**Films with (010) faces that contain aluminium and their calculated mean nearest-neighbour distance and surface energy**

Calculations with PET-OMAD-S in UPET yielded the mean nearest-neighbour distance and surface energy of 8 films with (010) faces that contain aluminium, which are listed below.

```json
[
  {"crystal": "Al2GaAsP2(010)", "crystal structure": "Imm2", "film": "17.6 Å", "mean nearest-neighbour distance (Å)": 2.3667, "surface energy (J/m²)": 1.02},
  {"crystal": "AlGa4SbAs4(010)", "crystal structure": "Cm", "film": "6.1 Å", "mean nearest-neighbour distance (Å)": 2.4644, "surface energy (J/m²)": 0.64},
  {"crystal": "Al3GaIn2As3P3(010)", "crystal structure": "Cm", "film": "6.1 Å", "mean nearest-neighbour distance (Å)": 2.3979, "surface energy (J/m²)": 0.80},
  {"crystal": "Al2CuAg(010)", "crystal structure": "Cm", "film": "8.9 Å", "mean nearest-neighbour distance (Å)": 2.5769, "surface energy (J/m²)": 1.21},
  {"crystal": "AlGa2In2P5(010)", "crystal structure": "Cm", "film": "4.0 Å", "mean nearest-neighbour distance (Å)": 2.3369, "surface energy (J/m²)": 0.68},
  {"crystal": "AlGa3As2P2(010)", "crystal structure": "Cm", "film": "7.9 Å", "mean nearest-neighbour distance (Å)": 2.3629, "surface energy (J/m²)": 0.76},
  {"crystal": "Al3SbPN(010)", "crystal structure": "Cm", "film": "7.3 Å", "mean nearest-neighbour distance (Å)": 2.0766, "surface energy (J/m²)": 0.64},
  {"crystal": "TiAl2(010)", "crystal structure": "Cmmm", "film": "12.2 Å", "mean nearest-neighbour distance (Å)": 2.7054, "surface energy (J/m²)": 1.69}
]
```

- For the 5 crystals that contain gallium, the mean surface energy amounts to 0.78 J/m². The remaining crystals average 1.18 J/m².
- The surface energy tends to be higher where the mean nearest-neighbour distance is larger, although the trend is not strict.
- Not all crystals follow this pattern. The mean nearest-neighbour distance is larger for AlGa4SbAs4(010) (2.4644 Å) than for AlGa3As2P2(010) (2.3629 Å), whereas the surface energy of AlGa4SbAs4(010) (0.64 J/m²) is lower than that of AlGa3As2P2(010) (0.76 J/m²).